**Point defects in crystals that contain silicon: change in volume per atom and distance to the site's neighbours**

Using MACE with MACE-MPA-0, the change in volume per atom and distance to the site's neighbours of 9 point defects in crystals that contain silicon were calculated, and they are listed in the following table.

| crystal | crystal structure | defect | change in volume (%) | mean distance to neighbours (Å) |
|---|---|---|---|---|
| HfSi7C8 | Pm | 3.12% N | -0.34 | 1.9667 |
| Ni3PtSi4 | Pm | 16.7% Au | 4.31 | 2.6690 |
| SiGe | R3m | Ga-doped, +2.4% biaxial strain in the (0001) plane, cell of 32 atoms | 0.26 | 2.4601 |
| LaRu3Si2 | P6/mmm | Ba-doped, cell of 54 atoms | 0.56 | 3.4441 |
| Hf2CuAuSi4 | P-4m2 | Ag-doped, cell of 32 atoms | 1.19 | 2.6814 |
| BaSi2 | CdI2 type | 25% Sc | -7.19 | 3.0804 |
| WSi2 | I4/mmm | Ta-doped, −0.5% biaxial strain in the (001) plane, cell of 27 atoms | 0.39 | 2.6282 |
| Si3N4 | I-43d | Ga-doped, cell of 28 atoms | 1.66 | 1.9082 |
| SnSiO4 | Cmmm | Al-doped, cell of 48 atoms | -2.09 | 1.9503 |

For these crystals, knowing the change in volume per atom says little about the distance to the site's neighbours. The distance to the site's neighbours of Ba-doped LaRu3Si2, 3.4441 Å, is the largest value in the table, and that of Ga-doped Si3N4, 1.9082 Å, is the smallest.